# Computed band gap, mean nearest-neighbour distance and work function of films with (11-20) faces that contain sulfur

We report the band gap, mean nearest-neighbour distance and work function of 12 films with (11-20) faces that contain sulfur. All values were computed with PBEsol in VASP.

| crystal | crystal structure | film | band gap (eV) | mean nearest-neighbour distance (Å) | work function (eV) |
|---|---|---|---|---|---|
| V2Te2S(11-20) | P-6m2 | 3.8 Å | 0.00 | 2.475 | 5.07 |
| NiS(11-20) | R3m | 9.4 Å | 0.00 | 2.184 | 5.30 |
| Pb5Te2S3(11-20) | R-3m | 6.5 Å | 0.00 | 2.854 | 4.32 |
| Ti7S5O2(11-20) | – | 11 Å, O at the surface | 0.00 | 2.284 | 3.14 |
| Ni2TeS(11-20) | – | 8 Å, S at the surface | 0.00 | 2.375 | 5.18 |
| Bi3Se2S(11-20) | P-3m1 | 6.8 Å | 0.00 | 2.839 | 4.26 |
| Pb5SeS4(11-20) | R-3m | 6.3 Å | 0.00 | 2.746 | 4.27 |
| NaMoSO(11-20) | R3m | 4.6 Å | 0.00 | 2.147 | 2.90 |
| Ti7Se2S5(11-20) | – | 11 Å, Se at the surface | 0.00 | 2.441 | 3.79 |
| LiNiSO(11-20) | R3m | 9.1 Å | 0.00 | 1.963 | 4.55 |
| Ti2S2O(11-20) | P-6m2 | 6.7 Å | 0.00 | 2.148 | 4.30 |
| In3TeSeS(11-20) | P3m1 | 4.1 Å | 0.00 | 2.677 | 4.67 |

Among these crystals, the mean nearest-neighbour distance is largest for Pb5Te2S3(11-20) (2.854 Å). It is smallest for LiNiSO(11-20) (1.963 Å). The table gives no clear link between the mean nearest-neighbour distance and the work function. NaMoSO(11-20) and Ti2S2O(11-20) have nearly the same mean nearest-neighbour distance, at 2.147 Å and 2.148 Å. Their work functions differ clearly, at 2.90 eV and 4.30 eV.